The table lists the density, density of states near the Fermi level and volume per atom of 16 crystals that contain vanadium, calculated with r2SCAN in the unnamed code. Unlike the other columns, the mean atomic mass is not calculated but taken from the formula.

```
crystal,density (g/cm³),DOS within 0.2 eV of the Fermi level (states/eV per atom),volume per atom (Å³),mean atomic mass (u)
VAl3 (I4/mmm),3.792,0.16,14.44,33.0
VAlAsN (P3m1),4.238,0.29,16.34,41.7
Ti2VCN2 (I4mm),5.509,0.45,9.38,31.1
ZrV2N3 (I4/mmm),6.482,0.62,10.04,39.2
NbV4N5 (R-3m),6.733,0.76,9.04,36.7
Nb2V2CN3 (P3m1),7.179,0.51,9.88,42.7
V3Cu2 (I4/mmm),7.411,0.70,12.54,56.0
V3Ni2 (I4/mmm),7.526,0.87,11.92,54.0
VGe2 (P6_222),7.534,0.58,14.42,65.4
VMoN2 (P-3m1),7.831,0.48,9.27,43.7
ZrVMo2 (P2/m),8.457,1.09,16.40,83.5
TiTaVN3 (P-6),8.573,0.24,10.39,53.6
VRh (CsCl type),9.172,1.13,13.93,76.9
Ta2NbVC4 (P4/mmm),10.733,0.44,10.71,69.2
HfVWC3 (P3m1),11.789,0.40,10.55,74.9
TaV (CsCl type),12.261,1.62,15.70,115.9
```

The density is highest for TaV (12.261 g/cm³) and lowest for VAl3 (3.792 g/cm³). A higher mean atomic mass usually goes together with a higher density in this table. This does not hold for V3Cu2 and VMoN2: V3Cu2 has the higher mean atomic mass of the two, 56.0 u compared with 43.7 u, while its density of 7.411 g/cm³ is lower than the 7.831 g/cm³ of VMoN2. V3Cu2 has heavier atoms than VMoN2, yet it has the lower density. The explanation is the volume per atom, which is 12.54 Å³ for V3Cu2 and 9.27 Å³ for VMoN2. For the 3 crystals that contain tantalum, the mean density is 10.522 g/cm³. The rest have a mean of 7.204 g/cm³. These results do not indicate whether every listed crystal can be made. Some of the crystals exist only on paper.